This table holds calculated values of the minimum direct gaps for 10 crystals of two elements. The calculations were done in the unnamed plane-wave code at the HSE06 level. Before these calculations, the structures were relaxed with a different method, r2SCAN. The mean atomic mass follows from the formula and does not depend on the calculations.

```
crystal             minimum direct gap (eV)  mean atomic mass (u)
CaF2 (fluorite)                        9.72                    26
CO2 (P4_12_12)                         9.14                    15
CaF2 (Pnnm)                            8.98                    26
SiO2 (I-42d)                           7.72                    20
ZnS (R3m)                              3.44                    49
MgTe (zinc blende)                     3.28                    76
ZnTe (wurtzite)                        2.28                    96
CdS (R3m)                              2.18                    72
InN (wurtzite)                         0.67                    64
InSb (wurtzite)                        0.26                   118
```

Crystals with a larger minimum direct gap mostly have a lower mean atomic mass, although this is a tendency rather than a strict rule. Compare MgTe with InN. Although the minimum direct gap of MgTe (3.28 eV) is larger than that of InN (0.67 eV), the mean atomic mass of MgTe (76 u) is higher than that of InN (64 u). CaF2 (fluorite) has the largest minimum direct gap of the table, 9.72 eV. At the other end is InSb, with 0.26 eV.